With PET-OMat-S in UPET, the Young's modulus, lattice parameter a and transverse speed of sound were calculated for 10 crystals with the fcc structure, and the table collects the results.

<table>
<tr><th>crystal</th><th>Young's modulus (GPa)</th><th>a (Å)</th><th>transverse speed of sound (km/s)</th></tr>
<tr><td>Ca</td><td>21.6</td><td>5.5201</td><td>2.303</td></tr>
<tr><td>Mg</td><td>31.6</td><td>4.5046</td><td>2.617</td></tr>
<tr><td>Sc</td><td>53.9</td><td>4.6203</td><td>2.600</td></tr>
<tr><td>Al</td><td>72.2</td><td>4.0351</td><td>3.140</td></tr>
<tr><td>Pd</td><td>101.0</td><td>3.9432</td><td>1.772</td></tr>
<tr><td>Pt</td><td>130.2</td><td>3.9686</td><td>1.491</td></tr>
<tr><td>Cu</td><td>131.9</td><td>3.6121</td><td>2.337</td></tr>
<tr><td>Fe</td><td>226.9</td><td>3.4574</td><td>3.325</td></tr>
<tr><td>Re</td><td>411.1</td><td>3.9242</td><td>2.785</td></tr>
<tr><td>Ru</td><td>417.0</td><td>3.8097</td><td>3.688</td></tr>
</table>

The Young's modulus ranges from 21.6 GPa for Ca to 417.0 GPa for Ru. The Young's modulus and the lattice parameter a tend to move in opposite directions across the table. An exception is Re: its Young's modulus is higher than that of Cu (411.1 GPa against 131.9 GPa), yet its lattice parameter a is larger (3.9242 Å against 3.6121 Å).